# Results for films that contain zinc: ionisation energy and band gap

Using SIESTA with PBEsol, we calculated the ionisation energy and band gap of 7 films that contain zinc. The table summarizes the values. Before these calculations, the structures were relaxed with HSE06.

```
crystal            crystal structure    film  ionisation energy (eV)  band gap (eV)
TiZnO3(10-11)                    R-3  12.5 Å                   6.669           3.03
Zn3Hg2Se5(100)                  Imm2   6.2 Å                   5.643           1.59
MgZnSe2(110)                   I-42d   8.2 Å                   6.088           2.52
ZnCN2(110)                     I-42d   9.3 Å                   6.072           3.53
Zn4CdTeSe4(11-20)                R3m   4.1 Å                   5.899           2.66
LaZnPO(100)                   P4/nmm  10.0 Å                   3.762           1.05
SrZn2P2(11-20)                 P-3m1   6.1 Å                   3.824           0.93
```

The ionisation energy and the band gap mostly move in the same direction. A crystal with a higher ionisation energy usually also has a larger band gap. Compare TiZnO3(10-11) and ZnCN2(110): the ionisation energy is higher for TiZnO3(10-11) (6.669 eV as opposed to 6.072 eV), yet the band gap of TiZnO3(10-11) is smaller, at 3.03 eV against 3.53 eV. The ionisation energy ranges from 3.762 eV for LaZnPO(100) to 6.669 eV for TiZnO3(10-11).